This table holds the outward shift of the neighbours, gap between filled and empty levels and defect formation energy that I calculated for 11 point defects in crystals that contain tellurium. The calculations were done with r2SCAN in the unnamed code.

| crystal | crystal structure | defect | mean outward shift of neighbours (Å) | gap between filled and empty levels (eV) | defect formation energy (eV) |
|---|---|---|---|---|---|
| Cd2Hg2Te3Se | R3m | Cd vacancy (next to 4 Te), cell of 31 atoms | -0.2 | 0.00 | 2.58 |
| ZnHg2Te3 | C2 | Zn-on-Te antisite (2-fold site), cell of 24 atoms | 0.0 | 0.69 | 1.40 |
| Zn3CdHg3Te7 | R3m | Hg-on-Zn antisite (site 3 of 3), cell of 42 atoms | 0.1 | 0.30 | 0.64 |
| MgZn6Te2Se5 | R3m | Se vacancy (site 3 of 5), cell of 41 atoms | -0.3 | 0.87 | 4.07 |
| ZrHf2Te2S4 | – | Zr-on-Hf antisite, sheet, cell of 36 atoms | 0.0 | 0.85 | -0.06 |
| CdHgTeSe | P3m1 | Hg vacancy, cell of 35 atoms | -0.1 | 0.00 | 2.07 |
| MgZn4Te5 | R3m | Te vacancy (site 3 of 5), cell of 29 atoms | -0.3 | 1.58 | 3.48 |
| Si2Te | – | Si-on-Te antisite, sheet, cell of 24 atoms | -0.1 | 0.03 | 1.45 |
| Zn5CdTe6 | Cm | Te vacancy (site 5 of 6), cell of 23 atoms | -0.1 | 1.43 | 3.00 |
| CuAgHgGeTe4 | I-4 | Te-on-Ge antisite, cell of 32 atoms | 0.3 | 0.00 | 1.46 |
| Bi5SbTe9 | – | Te vacancy (site 5 of 9), sheet, cell of 29 atoms | -0.1 | 0.81 | 1.60 |

Of all the crystals, the Se vacancy in MgZn6Te2Se5 has the highest defect formation energy, at 4.07 eV, and the Zr-on-Hf antisite in ZrHf2Te2S4 has the lowest, at -0.06 eV. On the whole, a higher defect formation energy goes with a smaller outward shift of the neighbours in this table.

This does not hold for the Te-on-Ge antisite in CuAgHgGeTe4 and the Zr-on-Hf antisite in ZrHf2Te2S4. Although the Te-on-Ge antisite in CuAgHgGeTe4 has the higher defect formation energy (1.46 eV against -0.06 eV), its outward shift of the neighbours of 0.3 Å is larger than that of the Zr-on-Hf antisite in ZrHf2Te2S4, 0.0 Å. The defect formation energy hardly separates the Si-on-Te antisite in Si2Te from the Te-on-Ge antisite in CuAgHgGeTe4 (1.45 eV against 1.46 eV). The outward shift of the neighbours, however, does: -0.1 Å for the Si-on-Te antisite in Si2Te, 0.3 Å for the Te-on-Ge antisite in CuAgHgGeTe4. Averaged over the 3 crystals that contain selenium, the defect formation energy is 2.91 eV, against 1.62 eV for the remaining ones.